## Calculated minimum direct gap, electron affinity and ionisation energy for films that contain tellurium

We calculated minimum direct gap, electron affinity and ionisation energy for 10 films that contain tellurium. The runs used PBEsol in GPAW. Results are in the table. Structures were not relaxed in these runs. They had been relaxed earlier with LDA.

```
crystal          crystal structure                     film  minimum direct gap (eV)  electron affinity (eV)  ionisation energy (eV)
Cs2TeCl6(111)                Fm-3m                   17.4 Å                     2.46                   3.752                   6.133
Cd2TeS(11-20)                 P3m1                    6.5 Å                     1.80                   3.839                   5.635
Cd2TeSe(11-20)                P3m1                    6.6 Å                     1.76                   3.835                   5.596
CdTe(110)              zinc blende                   11.4 Å                     1.35                   3.859                   5.207
ZnCd2Te2Se(010)               Imm2                   10.9 Å                     1.12                   4.013                   5.129
ZnHg2Te2Se(010)                  –  13 Å, Se at the surface                     0.50                   4.510                   5.013
ZnHg2Te3(010)                    –  13 Å, Te at the surface                     0.72                   4.107                   4.831
Sb4Te3S3(010)                 C2/m                    8.2 Å                     0.82                   3.937                   4.694
CdPbTeSe(11-20)                R3m                    8.5 Å                     1.27                   3.777                   4.690
InCuTe2(110)                 I-42d                    8.7 Å                     0.86                   3.686                   4.494
```

The minimum direct gap of Cs2TeCl6(111) is the largest in the set (2.46 eV). The minimum direct gap of ZnHg2Te2Se(010) is the smallest (0.50 eV). Sorting by ionisation energy roughly sorts by minimum direct gap too. A higher ionisation energy mostly means a larger minimum direct gap. Compare ZnHg2Te2Se(010) and CdPbTeSe(11-20). Ionisation energy: 5.013 eV and 4.690 eV. Minimum direct gap: 0.50 eV and 1.27 eV. So ZnHg2Te2Se(010) has the higher ionisation energy but the smaller minimum direct gap. Compare also ZnHg2Te3(010) with InCuTe2(110). The ionisation energy is higher for ZnHg2Te3(010) (4.831 eV) than for InCuTe2(110) (4.494 eV). The minimum direct gap does not follow. It is smaller for ZnHg2Te3(010) (0.72 eV) than for InCuTe2(110) (0.86 eV). Mean minimum direct gap: 0.78 eV for the 3 crystals that contain zinc, 1.47 eV for the rest.